The table below lists the density of states near the Fermi level and maximum atomic spin moment of 14 crystals that contain tellurium, which we calculate with PBE+D3(BJ) in GPAW. The column for mean atomic mass comes from the formula alone.

```
crystal     structure  mean atomic mass (u)  DOS within 0.2 eV of the Fermi level (states/eV per atom)  max. spin moment of an atom (μB)
FeRuTeC        Pmn2_1                  74.1                                                      0.853                              1.30
Mn4Te3Se         P4mm                  85.2                                                      0.728                              1.63
Fe4Te3S          P4mm                  79.8                                                      0.668                              1.89
VReTeSe3         P3m1                 100.3                                                      0.660                              0.61
Fe4Te3Se         Amm2                  85.6                                                      0.644                              1.92
VMn2SbTe5        P3m1                 102.3                                                      0.638                              3.98
VPd2Te4Se2       P3m1                 103.6                                                      0.589                              1.56
TiVTe4           P2/m                 101.5                                                      0.578                              1.21
TiPtTe4          P2/m                 125.6                                                      0.571                              0.14
Mn4TeSe3         Amm2                  73.0                                                      0.561                              1.52
TaVTe4           P2/m                 123.7                                                      0.549                              1.26
VPt2Te2Se4      P-3m1                 112.5                                                      0.503                              1.59
ReWTe2S2           Pm                 114.9                                                      0.436                              0.21
Mn2Sb2Te5       P-3m1                 110.2                                                      0.298                              3.99
```

In most cases, a higher mean atomic mass goes together with a lower density of states near the Fermi level. Compare VReTeSe3 with Mn4TeSe3: VReTeSe3 has the higher mean atomic mass, 100.3 u against 73.0 u, while its density of states near the Fermi level of 0.660 states/eV per atom is higher than the 0.561 states/eV per atom of Mn4TeSe3.

Averaging the density of states near the Fermi level gives 0.722 states/eV per atom over the 3 crystals that contain iron and 0.556 states/eV per atom over the others. At the top of the range for density of states near the Fermi level stands FeRuTeC with 0.853 states/eV per atom. At the bottom stands Mn2Sb2Te5 with 0.298 states/eV per atom.